Table of static permittivity and lattice thermal conductivity at 300 K for crystals that contain oxygen

The table lists the static permittivity and lattice thermal conductivity at 300 K of 10 crystals that contain oxygen, all calculated with r2SCAN in the unnamed code.

```
crystal,structure,static relative permittivity,lattice thermal conductivity at 300 K (W/(m K))
Hf3TiO8,P-43m,29,4
YVO4,I4_1/a,16,7
TiO2,Pbcn,65,8
LaVO4,I4_1/amd,12,8
ZrO2,P2_1/c,20,10
MgTiO3,R3c,22,13
Si3SnO8,C2/m,13,18
SnO2,Pbcn,12,28
Si3GeO8,C2/m,11,44
MgO,rock salt,10,59
```

The lattice thermal conductivity at 300 K and the static permittivity broadly run against each other: crystals whose lattice thermal conductivity at 300 K is higher mostly have a lower static permittivity. The tendency fails for MgTiO3 relative to LaVO4: the lattice thermal conductivity at 300 K is higher for MgTiO3 (13 W/(m K), as against 8 W/(m K)), whereas the static permittivity is higher (22, as against 12). For the 3 crystals that contain titanium, the mean lattice thermal conductivity at 300 K comes to 8 W/(m K). The remaining crystals average 25 W/(m K).